For 16 point defects in crystals that contain lead I computed the density of states near the Fermi level and maximum shift of a host atom with PBE. The calculations were carried out in VASP, and the table summarizes the results.

| crystal | crystal structure | defect | DOS within 0.4 eV of the Fermi level (states/eV per atom) | max. shift of a host atom (Å) |
|---|---|---|---|---|
| Ta6GaPb | Pm-3 | Pb vacancy, cell of 31 atoms | 1.159 | 0.1 |
| Rh6GePb | P-6m2 | Rh vacancy (site 2 of 2), cell of 23 atoms | 1.027 | 0.2 |
| Nb6SnPb | Pm-3 | Pb-on-Nb antisite, cell of 32 atoms | 0.829 | 0.2 |
| CaSn2Pb | P2/m | Sn vacancy (site 3 of 4), cell of 23 atoms | 0.505 | 0.1 |
| LaAl2Pb2 | P-3m1 | Al vacancy, cell of 29 atoms | 0.494 | 0.4 |
| Ba5Al5Pb | P-6m2 | Pb interstitial, cell of 34 atoms | 0.473 | 3.6 |
| Re2PbO6 | R-3m | O vacancy (site 2 of 3), cell of 26 atoms | 0.460 | 0.8 |
| Pd2PbAs2 | P4/nmm | Pb-on-Pd antisite (5-fold site), cell of 30 atoms | 0.419 | 0.3 |
| Sr2GaIn2Pb | P3m1 | Ga interstitial, cell of 25 atoms | 0.391 | 0.8 |
| AgPb | CsCl type | Pb vacancy, cell of 31 atoms | 0.369 | 0.5 |
| Li2InPb | P4/mmm | Pb vacancy, cell of 31 atoms | 0.344 | 0.1 |
| Si4GePb | P3m1 | Si vacancy (site 1 of 4), cell of 23 atoms | 0.281 | 0.4 |
| Li4Mg2SnPb | R-3m | Li-on-Sn antisite, cell of 32 atoms | 0.271 | 0.0 |
| YPbPSe | P4/mmm | Y interstitial, cell of 33 atoms | 0.237 | 0.6 |
| GePb | zinc blende | Ge-on-Pb antisite, cell of 32 atoms | 0.216 | 0.2 |
| Ag5Pb2O6 | P-31m | Pb-on-Ag antisite (6-fold site), cell of 26 atoms | 0.184 | 0.4 |

The density of states near the Fermi level ranges from 0.184 states/eV per atom for the Pb-on-Ag antisite in Ag5Pb2O6 to 1.159 states/eV per atom for the Pb vacancy in Ta6GaPb. I see no systematic connection between the density of states near the Fermi level and the maximum shift of a host atom in these data.